### Crystals of space group F-43m: calculated density, density of states near the Fermi level and volume per atom

Calculated with PBEsol in SIESTA 5.4.2, the density, density of states near the Fermi level and volume per atom of 13 crystals of space group F-43m are collected in the table below. No calculation is behind the mean atomic mass. It is fixed by the formula.

| crystal | density (g/cm³) | mean atomic mass (u) | DOS within 0.2 eV of the Fermi level (states/eV per atom) | volume per atom (Å³) |
|---|---|---|---|---|
| ScAlCdPt | 9.097 | 95 | 0.452 | 17.3 |
| LiMgPtSn | 8.602 | 86 | 0.269 | 16.7 |
| NiCuAgBi | 10.990 | 110 | 0.363 | 16.6 |
| Cu2AgSb | 9.070 | 89 | 0.309 | 16.3 |
| Li2InPt | 8.485 | 81 | 0.354 | 15.8 |
| NiCuAgSn | 9.664 | 87 | 0.396 | 15.0 |
| Cu4AuSn | 11.274 | 95 | 0.354 | 14.0 |
| Cu4AgSn | 9.522 | 80 | 0.385 | 14.0 |
| Li2AlPt | 7.167 | 59 | 0.342 | 13.7 |
| ZnBe4Ag | 5.779 | 35 | 0.141 | 10.0 |
| ZnBe4Pd | 6.111 | 35 | 0.163 | 9.4 |
| MnZnBe4 | 4.701 | 26 | 0.313 | 9.2 |
| ZnBe4Cu | 5.000 | 27 | 0.144 | 9.1 |

Volume per atom ranges from 9.1 Å³ for ZnBe4Cu up to 17.3 Å³ for ScAlCdPt. Mean atomic mass and volume per atom tend to rise together here, with some exceptions.

Compare Cu4AuSn with LiMgPtSn. The mean atomic mass of Cu4AuSn is higher (95 u against 86 u), yet its volume per atom (14.0 Å³) is smaller than that of LiMgPtSn (16.7 Å³). Splitting the table, the 4 crystals that contain beryllium average 9.4 Å³ in volume per atom, while the remaining ones average 15.5 Å³.